We calculated the band gap and effective electron mass of 8 crystals that contain indium with SCAN in VASP. The table gives the values. Before these calculations, the structures were relaxed with PBEsol. The mean atomic mass in the table was not a result of the calculations but followed from the formula of each crystal.

| crystal | structure | band gap (eV) | mean atomic mass (u) | electron mass (mₑ) |
|---|---|---|---|---|
| Al3In2As2P3 | R3m | 1.67 | 55 | 0.357 |
| AlGaInP3 | Pmm2 | 1.60 | 51 | 0.284 |
| AlGaIn2O6 | P-6m2 | 2.40 | 42 | 0.255 |
| Al2Ga3InN6 | Cm | 2.10 | 38 | 0.207 |
| InAlN2 | Pmn2_1 | 1.45 | 42 | 0.199 |
| Al5InSb2As4 | Pmm2 | 0.82 | 66 | 0.164 |
| ScInN2 | P-6m2 | 0.60 | 47 | 0.134 |
| AlInAs2 | Pmn2_1 | 1.00 | 73 | 0.079 |

The band gap and the effective electron mass mostly rose together: crystals with a larger band gap generally showed a larger effective electron mass. AlGaIn2O6 did not follow this tendency. Its band gap was larger than that of Al3In2As2P3 (2.40 eV against 1.67 eV), yet its effective electron mass was smaller, at 0.255 mₑ against 0.357 mₑ. Splitting the table gave a mean band gap of 2.03 eV for the 3 crystals that contain gallium and of 1.11 eV for the rest.